### Table of films with (010) faces with band gap and electron affinity

This table covers 11 films with (010) faces. It shows the band gap and electron affinity of each. The values were computed with r2SCAN, using VASP.

```
crystal	crystal structure	film	band gap (eV)	electron affinity (eV)
SiGe(010)	Cm	3.9 Å, H-capped	2.30	2.8
SrCaZn4P4(010)	C2/m	4.0 Å	1.96	2.5
Ga2InSb3(010)	Imm2	20.2 Å	0.66	4.0
AlGa2As3(010)	Cmc2_1	10.4 Å	1.51	3.8
Al2GaInSb2P2(010)	Cm	6.2 Å	0.79	4.4
Al3GaIn2As3P3(010)	Cm	18.2 Å	1.45	4.0
PbSnS2(010)	Amm2	10.2 Å	1.19	3.8
Cd4PbS5(010)	C2/m	5.8 Å	0.22	4.7
ZnAsS(010)	Pnma	3.7 Å	1.23	4.0
Al5GaSb6(010)	Cm	13.2 Å	0.94	4.1
YNbO4(010)	C2/c	5.5 Å	4.55	2.9
```

Crystals with a larger band gap mostly have a smaller electron affinity. This is a tendency, not a strict rule. Al3GaIn2As3P3(010) and PbSnS2(010) go against this tendency. Al3GaIn2As3P3(010) has the larger band gap, 1.45 eV against 1.19 eV. Yet its electron affinity is larger, 4.0 eV against 3.8 eV. 3 crystals contain antimony. Their mean band gap is 0.80 eV. The mean for the others is 1.80 eV. The band gap ranges from 0.22 eV to 4.55 eV. The low end is Cd4PbS5(010). The high end is YNbO4(010).